Here we have 6 crystals that contain aluminium, and for each one the table lists the formation energy and mean nearest-neighbour distance, all calculated with MACE-MPA-0+D3(BJ) in MACE.

```
crystal    structure  formation energy (eV/atom)  mean nearest-neighbour distance (Å)
AlGaO3           R32                     -2.6602                               1.8895
YAl3O6           R-3                     -3.3328                               1.8965
ScAl2InN4         Pm                     -1.1756                               1.9440
HfAl2PbO6        R32                     -2.7812                               1.9835
GaAlAs2           Cm                     -0.3706                               2.4560
LaAlTe3         P3m1                     -0.8183                               2.8145
```

If we look down the formation energy column, GaAlAs2 has the highest formation energy, -0.3706 eV/atom, while YAl3O6 has the lowest formation energy, -3.3328 eV/atom. Most of the time, the crystal with the larger mean nearest-neighbour distance is also the one with the higher formation energy. Take YAl3O6 and AlGaO3, though. The mean nearest-neighbour distance of YAl3O6 is larger, 1.8965 Å to 1.8895 Å, but its formation energy, at -3.3328 eV/atom, is lower than the -2.6602 eV/atom of AlGaO3. Here's one grouping: 3 crystals that contain oxygen, with a mean formation energy of -2.9247 eV/atom, and the others, with a mean of -0.7882 eV/atom.